## Crystals of space group Pmm2: density, minimum direct gap and mean nearest-neighbour distance

The table lists density, minimum direct gap and mean nearest-neighbour distance for 9 crystals of space group Pmm2. All values were obtained from LAK calculations in VASP.

| crystal | density (g/cm³) | minimum direct gap (eV) | mean nearest-neighbour distance (Å) |
|---|---|---|---|
| In3BAs2P2 | 4.94 | 0.5 | 2.35 |
| AlInSbP | 4.31 | 0.7 | 2.56 |
| CaPbPBr | 3.79 | 1.1 | 2.76 |
| KYSO | 2.70 | 2.0 | 2.43 |
| Ba2ScTaO6 | 6.83 | 2.3 | 2.17 |
| ZrHfGe2O6 | 5.96 | 2.4 | 2.05 |
| ZrHfSn2O6 | 6.80 | 2.4 | 2.09 |
| ZrTi2Pb3O9 | 7.40 | 2.9 | 2.03 |
| ZrHfPb2O6 | 8.78 | 3.1 | 2.14 |

The highest density in the table belongs to ZrHfPb2O6 (8.78 g/cm³), the lowest to KYSO (2.70 g/cm³). Crystals with a higher density tend to have a larger minimum direct gap as well. An exception is In3BAs2P2, whose density of 4.94 g/cm³ exceeds that of KYSO (2.70 g/cm³), yet whose minimum direct gap (0.5 eV) is smaller than that of KYSO (2.0 eV). On average, density is 7.23 g/cm³ for the 4 crystals that contain zirconium and 4.51 g/cm³ for the rest.